We calculated the electron affinity, ionisation energy and band gap of 8 films with (010) faces with PBE as implemented in Quantum ESPRESSO 7.5, and the table that follows reports the values obtained. All calculations start from crystal structures that had been relaxed beforehand with PBEsol.

| crystal | crystal structure | film | electron affinity (eV) | ionisation energy (eV) | band gap (eV) |
|---|---|---|---|---|---|
| RuAs2(010) | Pnnm | 15.4 Å | 4.768 | 4.949 | 0.2 |
| RuP2(010) | Pnnm | 11.7 Å | 4.952 | 5.415 | 0.5 |
| ZrS2(010) | P2_1/c | 12.7 Å | 3.362 | 4.126 | 0.8 |
| Ta2O5(010) | Cmmm | 19.5 Å | 4.578 | 5.579 | 1.0 |
| Al3Ga2AsP4(010) | Cm | 7.8 Å | 4.275 | 5.523 | 1.2 |
| In2IBr(010) | Amm2 | 11.6 Å | 3.585 | 4.894 | 1.3 |
| Ga3AlN4(010) | Cm | 7.9 Å | 3.769 | 5.753 | 2.0 |
| ZrHfO4(010) | P2_1/m | 3.4 Å | 2.789 | 7.188 | 4.4 |

Of all the crystals listed, RuP2(010) shows the largest electron affinity (4.952 eV) and ZrHfO4(010) the smallest (2.789 eV). Crystals with a larger band gap tend to have a smaller electron affinity, although the trend is not strict. Not all crystals follow the trend, as Al3Ga2AsP4(010) and ZrS2(010) show. The band gap is larger for Al3Ga2AsP4(010) (1.2 eV versus 0.8 eV), but the electron affinity of Al3Ga2AsP4(010), 4.275 eV, is larger than that of ZrS2(010), 3.362 eV.